Listed below are the Poisson's ratio, bulk modulus, Young's modulus and volume per atom of 6 crystals that contain aluminium. None of the values is taken from experiment: each was calculated with r2SCAN, with VASP used for the runs. Calculations of this kind do not show whether all of these crystals can be made, and some of them exist only on paper.

```
crystal             Poisson's ratio  bulk modulus (GPa)  Young's modulus (GPa)  volume per atom (Å³)
Al2GaInSb2As2 (Pm)           0.2644                57.3                  80.98                 27.47
AlGaSbP (Pm)                 0.2538                66.5                  98.23                 24.59
AlAs (P4_2/mnm)              0.3502                69.8                  62.68                 23.94
Al3CuAs2S2 (P-4m2)           0.2895                81.5                 102.96                 20.51
AlGa2P3 (P3m1)               0.2416                89.2                 138.35                 20.31
AlNi (R-3m)                  0.3097               160.2                 182.87                 12.20
```

The order of the crystals by volume per atom is the exact reverse of their order by bulk modulus. The volume per atom ranges from 12.20 Å³ for AlNi to 27.47 Å³ for Al2GaInSb2As2.